Crystals that contain magnesium compared by minimum direct gaps

We calculated the minimum direct gaps of 8 crystals that contain magnesium with PBEsol, running the calculations in FLEUR MaX-R8.1. The table gathers the results. The structures used here were relaxed beforehand with PBE, another method. The mean atomic mass was not calculated in the usual sense. You can get it from the formula alone.

| crystal | minimum direct gap (eV) | mean atomic mass (u) |
|---|---|---|
| Ba2MgBr6 (P-3m1) | 3.228 | 86.49 |
| K2MgSnF6 (C2/m) | 3.019 | 33.52 |
| MgF2 (fluorite) | 6.673 | 20.77 |
| CaMg2Sb2 (P-3m1) | 1.364 | 66.44 |
| CaMgH4 (P2_1/m) | 2.963 | 11.40 |
| LiMgP (P-62m) | 0.612 | 20.74 |
| MgZnO2 (Cmmm) | 1.918 | 30.42 |
| MgZnO2 (P4/mmm) | 2.541 | 30.42 |

For minimum direct gap and mean atomic mass, this table shows no clear relation. The largest minimum direct gap belongs to MgF2 (6.673 eV), the smallest to LiMgP (0.612 eV).